The table below gives the minimum direct gap and volume per atom for 9 crystals with the cubic perovskite structure. All numbers come from r2SCAN calculations run in VASP 6.6.1.

```
crystal	minimum direct gap (eV)	volume per atom (Å³)
CsHgF3	3.3	19.4
YBO3	4.0	8.3
NaTaO3	3.5	12.3
SiPbO3	3.7	10.1
YScO3	2.9	12.7
KCaI3	4.2	46.5
CsCaBr3	5.4	37.3
LaLuO3	1.8	15.1
LiNbO3	3.0	12.2
```

- Knowing the minimum direct gap of a crystal in this table does not help much to guess its volume per atom.
- The table spans values of the volume per atom from 8.3 Å³ to 46.5 Å³. The top value is found for KCaI3. The bottom value is found for YBO3.
- The mean volume per atom differs between two groups. It is 11.8 Å³ for the 6 crystals that contain oxygen. It is 34.4 Å³ for the others.